Crystals with the rock-salt structure that contain carbon: mean nearest-neighbour distance, density and density of states near the Fermi level

This page gathers mean nearest-neighbour distance, density and density of states near the Fermi level for 7 crystals with the rock-salt structure that contain carbon. None of these numbers are measured. They come from LAK calculations run in VASP.

| crystal | mean nearest-neighbour distance (Å) | density (g/cm³) | DOS within 0.2 eV of the Fermi level (states/eV per atom) |
|---|---|---|---|
| NbC | 2.256 | 7.585 | 0.358 |
| TiC | 2.182 | 4.788 | 0.120 |
| HfC | 2.331 | 12.484 | 0.108 |
| VC | 2.089 | 5.737 | 0.546 |
| ZrC | 2.373 | 6.414 | 0.124 |
| TaC | 2.247 | 14.127 | 0.302 |
| GeC | 2.179 | 6.791 | 0.374 |

ZrC comes out on top in mean nearest-neighbour distance, at 2.373 Å, while VC sits at the bottom with 2.089 Å. If you compare pairs of crystals, the one with the larger mean nearest-neighbour distance mostly has the lower density of states near the Fermi level. Not every pair follows this. For NbC the mean nearest-neighbour distance is 2.256 Å and the density of states near the Fermi level is 0.358 states/eV per atom. For TiC they are 2.182 Å and 0.120 states/eV per atom. So the larger mean nearest-neighbour distance here comes with the higher density of states near the Fermi level. In the series VC 2.089 Å, NbC 2.256 Å, TaC 2.247 Å, only one element changes, moving down a group, but the mean nearest-neighbour distance neither rises nor falls throughout. The mean nearest-neighbour distance of TiC (2.182 Å) is very close to that of GeC (2.179 Å). Their density of states near the Fermi level, 0.120 states/eV per atom and 0.374 states/eV per atom, is clearly different.